The density and mean nearest-neighbour distance given below for 16 crystals that contain germanium come from calculations with PET-MAD-S 1.6 in UPET. Unlike the other columns, the mean atomic mass comes straight from the chemical formula and was not calculated.

| crystal | density (g/cm³) | mean atomic mass (u) | mean nearest-neighbour distance (Å) |
|---|---|---|---|
| Cu2GeS3 (Imm2) | 4.47 | 49.3 | 2.246 |
| Si5GePb2 (Cm) | 5.23 | 78.4 | 2.471 |
| Ge5Sn (P3m1) | 5.32 | 80.3 | 2.493 |
| Ge3Sn (P-3m1) | 5.35 | 84.1 | 2.518 |
| Ge2SnTe2S (P3m1) | 5.57 | 91.9 | 2.788 |
| TiGe2N4 (R3m) | 5.76 | 35.6 | 1.934 |
| Ta3Si5Ge8 (Pmm2) | 5.93 | 79.0 | 2.431 |
| Zr3GeO8 (I-42m) | 5.97 | 39.5 | 1.945 |
| GeSn2N4 (I-42d) | 6.38 | 52.3 | 1.909 |
| GeSn5N8 (I-4) | 6.43 | 55.6 | 1.975 |
| SrCo2Ge2 (I4/mmm) | 6.69 | 70.1 | 2.499 |
| GePb3Se4 (Pm-3m) | 7.47 | 126.3 | 3.039 |
| Ni3PdSi2Ge2 (Pm) | 7.52 | 60.5 | 2.329 |
| HfGeO4 (P-4m2) | 8.22 | 52.5 | 1.930 |
| Hf2V2Si3Ge (Pm) | 8.35 | 77.0 | 2.496 |
| PdPt7Si7Ge (Pm) | 11.83 | 108.8 | 2.436 |

Across the table, the mean nearest-neighbour distance ranges from 1.909 Å for GeSn2N4 to 3.039 Å for GePb3Se4. There is a general tendency for the mean atomic mass to be higher where the mean nearest-neighbour distance is larger. A counterexample is SrCo2Ge2, whose mean nearest-neighbour distance (2.499 Å) is larger than that of PdPt7Si7Ge (2.436 Å) but whose mean atomic mass (70.1 u) is lower than the value for PdPt7Si7Ge (108.8 u). The comparison of Cu2GeS3 and HfGeO4 does not fit the tendency either, since Cu2GeS3 has the larger mean nearest-neighbour distance, 2.246 Å against 1.930 Å, while its mean atomic mass is lower, 49.3 u against 52.5 u for HfGeO4.

Some of these crystals exist only on paper, and calculations like these do not show which of them can be made.